Table of surface energy and mean nearest-neighbour distance for films with (0001) faces

For 11 films with (0001) faces, the table gives the surface energy and mean nearest-neighbour distance as calculated with PET-OMat-S in UPET 0.3.1.

| crystal | crystal structure | film | surface energy (J/m²) | mean nearest-neighbour distance (Å) |
|---|---|---|---|---|
| SiO2(0001) | P3_221 | 7.3 Å | 2.2 | 1.59 |
| Mn3Pt(0001) | P6_3/mmc | 4.0 Å | 2.1 | 2.43 |
| VSi2(0001) | P6_222 | 8.4 Å | 2.0 | 2.47 |
| WMo3(0001) | R-3m | 4.6 Å | 3.1 | 2.47 |
| Fe2Ni9Pt(0001) | P-3m1 | 18.6 Å | 2.2 | 2.49 |
| NbSi2(0001) | P6_422 | 6.6 Å | 1.9 | 2.57 |
| Tc(0001) | hcp | 8.8 Å | 2.1 | 2.57 |
| VGaSb(0001) | P3_112 | 11.6 Å | 0.8 | 2.69 |
| Au(0001) | hcp | 4.8 Å | 0.6 | 2.92 |
| Te(0001) | P3_221 | 6.0 Å | 0.2 | 3.10 |
| Rb3Bi(0001) | P6_3/mmc | 11.6 Å | 0.1 | 3.84 |

Crystals with a higher surface energy tend to have a smaller mean nearest-neighbour distance, though not without exception. The tendency does not hold for Fe2Ni9Pt(0001) and Mn3Pt(0001). Although Fe2Ni9Pt(0001) has a higher surface energy (2.2 J/m², compared with 2.1 J/m²), its mean nearest-neighbour distance is larger: 2.49 Å against 2.43 Å. Of the crystals in the table, WMo3(0001) has the highest surface energy, 3.1 J/m², and Rb3Bi(0001) the lowest surface energy, 0.1 J/m².